### Films that contain copper: work function, maximum atomic spin moment and mean nearest-neighbour distance

This entry gives work function, maximum atomic spin moment and mean nearest-neighbour distance for 10 films that contain copper. The values come from PBEsol calculations in Quantum ESPRESSO.

```
crystal          crystal structure                     film  work function (eV)  max. spin moment of an atom (μB)  mean nearest-neighbour distance (Å)
NiCu2Ag(001)                     –   9 Å, Ni at the surface                4.85                             0.056                                2.478
CuRu3(111)              Cu3Au type                    6.5 Å                5.14                             0.421                                2.596
Ni3Cu2Au3(111)                   –   9 Å, Ni at the surface                4.96                             0.631                                2.516
Ni2Cu(001)                       –  10 Å, Cu at the surface                4.80                             0.647                                2.444
AlCo2Cu3(11-20)                  –   7 Å, Al at the surface                4.36                             1.506                                2.412
CoCu2(001)                       –  11 Å, Cu at the surface                4.75                             1.674                                2.449
CoCuAg(001)                      –  11 Å, Ag at the surface                4.89                             1.728                                2.449
CoCuAg2(110)                  P4mm                    7.7 Å                4.49                             1.808                                2.482
FeCu(11-20)                   R-3m                    8.7 Å                4.36                             2.818                                2.423
FeCu3(110)                       –  10 Å, Fe at the surface                4.04                             2.898                                2.488
```

Maximum atomic spin moment ranges from 0.056 μB for NiCu2Ag(001) to 2.898 μB for FeCu3(110). There is a tendency here. Crystals with a larger work function usually have a smaller maximum atomic spin moment.

Compare Ni3Cu2Au3(111) with NiCu2Ag(001). Ni3Cu2Au3(111) has the larger work function (4.96 eV against 4.85 eV), but its maximum atomic spin moment is larger (0.631 μB against 0.056 μB). A further case runs against the trend. CoCuAg(001) has a larger work function than Ni2Cu(001) (4.89 eV and 4.80 eV). Even so, the maximum atomic spin moment of CoCuAg(001) is larger than that of Ni2Cu(001) (1.728 μB and 0.647 μB). Similar work function does not mean similar maximum atomic spin moment here. NiCu2Ag(001) and CoCuAg(001) have 4.85 eV and 4.89 eV, but 0.056 μB and 1.728 μB.